### Results on mean nearest-neighbour distance and surface energy for films with (100) faces that contain arsenic

The table below lists mean nearest-neighbour distance and surface energy for 9 films with (100) faces that contain arsenic, all calculated at the PET-OMat-S level with UPET 0.3.1.

\begin{tabular}{lrrrr}
\hline
crystal & crystal structure & film & mean nearest-neighbour distance (Å) & surface energy (J/m²) \\
\hline
AlGa2As3(100) & Imm2 & 8.1 Å & 2.47 & 0.6 \\
In3As2P(100) & I-4m2 & 8.5 Å & 2.61 & 0.5 \\
Cr2AsP(100) & Pmn2\_1 & 9.3 Å & 2.32 & 1.6 \\
BaNi2As2(100) & I4/mmm & 8.3 Å & 2.52 & 0.5 \\
ScPd7As2(100) & I4/mmm & 6.0 Å & 2.56 & 1.2 \\
Ga4InAs5(100) & Imm2 & 4.1 Å & 2.45 & 0.4 \\
In5As2P3(100) & Imm2 & 8.6 Å & 2.58 & 0.5 \\
Ga3As2N(100) & I-4m2 & 3.8 Å & 2.17 & 0.3 \\
AlInBAs3(100) & Imm2 & 5.7 Å & 2.33 & 0.6 \\
\hline
\end{tabular}

Here, mean nearest-neighbour distance seems unrelated to surface energy. At 2.61 Å, the mean nearest-neighbour distance of In3As2P(100) is the largest in the set, while Ga3As2N(100) comes lowest with 2.17 Å.